# Minimum direct gaps of crystals that contain silicon

Calculated with PBE+D3(BJ) in SIESTA 5.4.2, the minimum direct gaps of 10 crystals that contain silicon are summarized in the following table. Each structure had been relaxed with PBEsol before the present calculations. Unlike the other columns, the mean atomic mass is obtained from the formula rather than from the calculations. Not all of these crystals are necessarily accessible, since calculations of this kind do not address whether they can be made, and some exist only on paper.

```
crystal    structure  minimum direct gap (eV)  mean atomic mass (u)
Si3N4          I-43d                      4.2                 20.04
Si3N4         P6_3/m                      4.4                 20.04
Mg2SiO4       spinel                      4.9                 20.10
Si3GeO8         Immm                      3.7                 23.74
SiGeN2O         P2_1                      3.8                 28.95
Si4SnC5          R3m                      2.5                 29.11
Mg2SiS4       spinel                      1.2                 29.28
Si3Ge3N8          C2                      3.2                 29.59
SiGe4SnN8         Pm                      1.9                 39.24
SiGeSnN4          Pm                      1.8                 39.35
```

Crystals with a larger minimum direct gap tend to have a lower mean atomic mass. One departure from this trend involves SiGe4SnN8 and Mg2SiS4: although the minimum direct gap of SiGe4SnN8 is larger (1.9 eV versus 1.2 eV), its mean atomic mass, 39.24 u, is higher than that of Mg2SiS4, 29.28 u. Averaged over the 3 crystals that contain tin, the minimum direct gap is 2.1 eV. The remaining ones average 3.6 eV. Of all entries, Mg2SiO4 has the largest minimum direct gap (4.9 eV) and Mg2SiS4 the smallest (1.2 eV).